Bulk modulus and longitudinal speed of sound of crystals that contain iodine: calculated values

This exercise uses calculated data for 20 crystals that contain iodine. The table gives bulk modulus and longitudinal speed of sound, obtained with PBEsol in VASP 6.6.1.

| crystal | structure | bulk modulus (GPa) | longitudinal speed of sound (km/s) |
|---|---|---|---|
| Co2IN | P-4m2 | 105.2 | 4.154 |
| Cu4I3Cl | P-43m | 50.6 | 3.525 |
| AgI | rock salt | 47.1 | 3.005 |
| Cu3AgI4 | P-43m | 45.1 | 3.215 |
| BaSrIN | R3m | 42.5 | 3.671 |
| Na3IO | Pm-3m | 32.0 | 4.226 |
| Na4IF3 | Pm-3m | 27.2 | 4.080 |
| RbSr2AsI2 | P-6m2 | 23.4 | 3.093 |
| In2IBr | C2/m | 21.1 | 2.482 |
| CsSnI2Cl | P4/mmm | 20.4 | 2.764 |
| K2IClO6 | Pm | 19.3 | 3.274 |
| CsSnI2Br | Imma | 18.9 | 2.620 |
| Na4I3Cl | Pm-3m | 18.3 | 3.013 |
| K5ICl4 | R-3m | 17.0 | 3.520 |
| Cs4ICl3 | Im-3m | 16.0 | 2.607 |
| KLiI2 | P4/mmm | 15.5 | 2.741 |
| K2IF | P4/mmm | 15.1 | 3.104 |
| Cs3RbI2Br2 | I4mm | 14.3 | 2.346 |
| K3LiI4 | Pm-3m | 13.6 | 2.620 |
| Cs4I3Br | Im-3m | 13.3 | 2.277 |

The bulk modulus ranges from 13.3 GPa for Cs4I3Br to 105.2 GPa for Co2IN. So Co2IN has the highest value, and Cs4I3Br has the lowest. A tendency appears when we sort by the longitudinal speed of sound. As the longitudinal speed of sound becomes higher, the bulk modulus mostly becomes higher. K2IF and In2IBr run against this tendency. Although K2IF has the higher longitudinal speed of sound (3.104 km/s, compared with 2.482 km/s for In2IBr), its bulk modulus of 15.1 GPa is lower than the 21.1 GPa of In2IBr. Likewise, K5ICl4 does not follow the tendency when set beside AgI. Its longitudinal speed of sound of 3.520 km/s is higher than the 3.005 km/s of AgI. Its bulk modulus of 17.0 GPa is nevertheless lower than the 47.1 GPa of AgI. For Co2IN and Na3IO, the longitudinal speed of sound is almost the same, at 4.154 km/s and 4.226 km/s. The bulk modulus is clearly different. It is 105.2 GPa for Co2IN and 32.0 GPa for Na3IO.